Results for crystals that contain germanium: density and volume per atom

We calculated the density and volume per atom of 9 crystals that contain germanium with PBE, using VASP, and collect the values below. The mean atomic mass column is computed from the chemical formula alone.

```
crystal	mean atomic mass (u)	density (g/cm³)	volume per atom (Å³)
GeSn2 (P-3m1)	103	5.3	32.31
Ta2Si2Ge (Cm)	98	9.7	16.84
ZrPd3Ge2 (Cmmm)	93	9.0	17.10
PdRuGe3 (cubic perovskite)	85	6.6	21.35
In2GeO2 (I4/mmm)	67	6.2	17.79
Ge4S (R-3m)	65	4.1	25.88
KGe2 (R-3m)	61	3.4	30.07
NiGe3O4 (I-43m)	43	5.8	12.14
Si4Ge (I4_1/a)	37	2.9	21.01
```

- The table shows a tendency for the mean atomic mass to rise along with the density.
- An exception appears between PdRuGe3 (density 6.6 g/cm³, mean atomic mass 85 u) and GeSn2 (density 5.3 g/cm³, mean atomic mass 103 u). The density is higher for PdRuGe3, but its mean atomic mass is lower.
- Despite its heavier atoms, GeSn2 has a lower density than PdRuGe3, because each atom in GeSn2 occupies 32.31 Å³ while each atom in PdRuGe3 occupies 21.35 Å³.
- NiGe3O4 and Ge4S do not follow the tendency either. NiGe3O4 reaches the higher density of the two (5.8 g/cm³ against 4.1 g/cm³), yet its mean atomic mass (43 u) is lower than that of Ge4S (65 u).
- Ge4S is less dense than NiGe3O4 although its atoms are heavier. The reason is that they take up more room: 25.88 Å³ per atom against 12.14 Å³.
- No crystal in the table exceeds the density of Ta2Si2Ge, and none falls below that of Si4Ge.